# Electron mean free path at 300 K and density of crystals that contain zirconium

All values of electron mean free path at 300 K and density in this table come from PBEsol calculations performed with the unnamed code on 12 crystals that contain zirconium.

```
crystal    structure  electron mean free path at 300 K (nm)  density (g/cm³)
ZrHf2TaN4      I-4m2                                   3.05            12.66
ZrTiSi        P4/nmm                                   3.59             5.40
ZrNb2C3        P-3m1                                   5.14             7.51
ZrTiN2           R3m                                   5.28             5.21
ZrNbMo2      Heusler                                   5.59             9.16
Zr2CN          P-3m1                                   5.70             7.05
ZrTiSi         P-62m                                   6.66             5.39
ZrAlCu2      Heusler                                   6.83             6.93
Zr4Al2CN       P-3m1                                   7.06             5.59
Zr3CN2        I4/mmm                                   8.40             7.17
ZrAu          P4/nmm                                   9.79            12.38
ZrTaB2        P4/mmm                                  16.56             9.44
```

At the upper end of the range of density lies ZrHf2TaN4 with 12.66 g/cm³, and at the lower end ZrTiN2 with 5.21 g/cm³. Here the density and the electron mean free path at 300 K appear to be largely unrelated.